What follows are the calculated distance to the site's neighbours and change in volume per atom of 16 point defects in crystals that contain cobalt. The method was HSE06, and the program was the unnamed code.

| crystal | crystal structure | defect | mean distance to neighbours (Å) | change in volume (%) |
|---|---|---|---|---|
| CoPdO2 | R-3m | Cu-doped, cell of 28 atoms | 1.918 | −0.46 |
| CoPtO2 | R-3m | Li-doped, cell of 28 atoms | 1.942 | −0.93 |
| Ti4Co7Ge6 | Im-3m | Si-doped, cell of 34 atoms | 2.283 | −0.51 |
| CoSi2 | fluorite | Ni-doped, cell of 48 atoms | 2.294 | 0.03 |
| HfCo4Ge6 | I-42m | Sb-doped, cell of 33 atoms | 2.400 | 1.63 |
| Co3Si | P6_3/mmc | Ge-doped, cell of 24 atoms | 2.447 | 0.98 |
| TaCo3 | Cu3Au type | W-doped, cell of 32 atoms | 2.504 | −0.55 |
| AlCo | CsCl type | Cd-doped, cell of 32 atoms | 2.528 | 2.05 |
| TaAlCo2 | Heusler | Si-doped, cell of 32 atoms | 2.536 | −0.54 |
| FeCo2Si | Heusler | Pb-doped, cell of 32 atoms | 2.567 | 3.48 |
| Al2GaCo3 | P4/mmm | Hg-doped, cell of 24 atoms | 2.569 | 2.87 |
| TiCo2 | cubic Laves | Nb-doped, cell of 24 atoms | 2.762 | 0.61 |
| ScZr3Co8 | R3m | Ti-doped, cell of 48 atoms | 2.801 | −0.38 |
| ZrCo2Si2 | I4/mmm | W-doped, cell of 25 atoms | 2.916 | −1.96 |
| CoSn2 | I4/mcm | 6.25% Sb | 3.118 | 0.05 |
| Zr6In2Co | P-62m | 25% Mg | 3.129 | −0.04 |

The distance to the site's neighbours spans a range from 1.918 Å for Cu-doped CoPdO2 to 3.129 Å for Zr6In2Co with 25% Mg. There is no clear link between the distance to the site's neighbours and the change in volume per atom in these crystals. Take Si-doped TaAlCo2 and Pb-doped FeCo2Si. Their distance to the site's neighbours is almost equal, at 2.536 Å and 2.567 Å. Yet the change in volume per atom is −0.54 % for one and 3.48 % for the other. Crystals that contain zirconium number 3 here. They have a mean distance to the site's neighbours of 2.949 Å, while the others have one of 2.451 Å.